**Computed formation energy, band gap on the k-point mesh and net spin moment per atom, crystals of space group P6_3mc**

For 8 crystals of space group P6_3mc, the table gives the formation energy, band gap on the k-point mesh and net spin moment per atom as calculated with PBE+U in VASP. Zero stands for any gap under 0.1 eV. The mean atomic mass needs no calculation, since the formula fixes it.

| crystal | formation energy (eV/atom) | gap on the k-point mesh (eV) | net moment per atom (μB) | mean atomic mass (u) |
|---|---|---|---|---|
| Rb6NiO4 | -1.159 | 1.0 | 0.18 | 58 |
| Cr3AgF10 | -2.551 | 2.7 | 0.64 | 32 |
| Eu3Zn4Co5Ni3 | -0.041 | 0.0 | 0.98 | 79 |
| NiAg6O4 | -0.239 | 0.0 | 0.00 | 70 |
| Cs6NiO4 | -1.135 | 0.8 | 0.18 | 84 |
| Gd4Se3NCl3 | -2.309 | 2.7 | 0.00 | 90 |
| Na3Li3NiO4 | -1.608 | 1.8 | 0.18 | 19 |
| Gd3Ga4Cu8 | -0.334 | 0.0 | 1.50 | 84 |

On average, the band gap on the k-point mesh comes to 0.7 eV for the 5 crystals that contain nickel and to 1.8 eV for the rest. In most cases, a larger band gap on the k-point mesh goes together with a lower formation energy.